### Crystals that contain vanadium: densities of states near the Fermi level

The table below gives the densities of states near the Fermi level of 12 crystals that contain vanadium, which I calculated with LDA in VASP. Structural relaxation was done separately, with PBEsol, before these runs. Note on the table: the mean atomic mass is taken from the formula and is not a calculated quantity.

```
crystal	mean atomic mass (u)	DOS within 0.2 eV of the Fermi level (states/eV per atom)
VAl3 (I4/mmm)	33	0.26
VGe2 (P6_222)	65	0.65
NbV2Si6 (C222)	40	0.49
HfV2 (cubic Laves)	93	2.06
TiV (I4_1/amd)	49	1.98
VSi2 (P6_222)	36	0.59
Nb4VC2N3 (P-6m2)	49	0.49
TaVSiC (R3m)	68	0.90
NbVN2 (Cmc2_1)	43	0.16
Ti2TaVSi4 (Pmm2)	55	0.60
V2GeSnH2 (Pmm2)	49	0.51
ZrV2SnH2 (Pmm2)	52	0.58
```

Of all entries, HfV2 shows the highest density of states near the Fermi level (2.06 states/eV per atom) and NbVN2 the lowest (0.16 states/eV per atom). I see a general tendency for mean atomic mass and density of states near the Fermi level to increase together. The tendency does not hold for Nb4VC2N3 and VSi2. Although Nb4VC2N3 has the higher mean atomic mass, 49 u compared with 36 u, its density of states near the Fermi level of 0.49 states/eV per atom is lower than the 0.59 states/eV per atom of VSi2.